# Minimum direct gap and surface energy in films with (111) faces

Calculations with PBE in GPAW 26.7.0 give the minimum direct gap and surface energy shown here. The set holds 7 films with (111) faces.

```
crystal        crystal structure    film  minimum direct gap (eV)  surface energy (J/m²)
SrF2(111)               fluorite  13.5 Å                      6.4                  0.338
BaF2(111)               fluorite   3.6 Å                      5.6                  0.307
BaCl2(111)              fluorite  12.8 Å                      5.5                  0.166
Li2S(111)           antifluorite   6.6 Å                      3.5                  0.327
CdF2(111)               fluorite   6.3 Å                      3.4                  0.318
Rb2TiCl6(111)              Fm-3m  11.8 Å                      2.3                  0.055
Cs2PbCl6(111)              Fm-3m  18.8 Å                      1.5                  0.051
```

As a rule, a higher surface energy goes with a larger minimum direct gap. Some crystals may not follow it. Not every crystal fits. Li2S(111) has a higher surface energy than BaF2(111) (0.327 J/m² against 0.307 J/m²), but a smaller minimum direct gap (3.5 eV against 5.6 eV). A mean surface energy of 0.091 J/m² holds for the 3 crystals that contain chlorine. The remaining crystals average 0.323 J/m².